The table below lists the volume per atom, band gap and effective hole mass of 12 crystals that contain bromine, as calculated with r2SCAN+D3(BJ) in GPAW.

\begin{tabular}{lrrrr}
\hline
crystal & structure & volume per atom (Å³) & band gap (eV) & hole mass (mₑ) \\
\hline
TeBr2 & rutile & 42.14 & 1.01 & 1.049 \\
RbBr & rock salt & 40.42 & 4.96 & 1.465 \\
Bi4I3Br & Cm & 39.82 & 0.90 & 0.602 \\
K2SnI4BrCl & I4mm & 37.62 & 0.74 & 0.822 \\
GeBr4 & P-43m & 35.94 & 2.67 & 2.519 \\
BiBr3 & P6\_322 & 33.58 & 2.24 & 2.124 \\
PBr3 & P6\_3 & 33.44 & 3.29 & 6.415 \\
K2CdH2Br2 & P4/mmm & 24.83 & 0.82 & 0.489 \\
NaAgBr2 & P4/mmm & 24.42 & 1.57 & 0.622 \\
CuBr & zinc blende & 22.32 & 0.90 & 0.626 \\
CuBr & rock salt & 18.86 & 0.57 & 0.667 \\
BrF3 & Cmc2\_1 & 15.70 & 2.63 & 1.890 \\
\hline
\end{tabular}

If the crystals are compared pairwise, the one with the larger effective hole mass mostly also has the larger band gap. The trend does not hold for K2SnI4BrCl and NaAgBr2: although K2SnI4BrCl has the larger effective hole mass of the two (0.822 mₑ against 0.622 mₑ), its band gap of 0.74 eV is smaller than the 1.57 eV of NaAgBr2.

A further exception is given by CuBr (rock salt) and Bi4I3Br: CuBr (rock salt) has the larger effective hole mass (0.667 mₑ against 0.602 mₑ), yet its band gap of 0.57 eV is smaller than the 0.90 eV found for Bi4I3Br. The largest band gap in the table is found for RbBr, at 4.96 eV, and the smallest band gap for CuBr (rock salt), at 0.57 eV.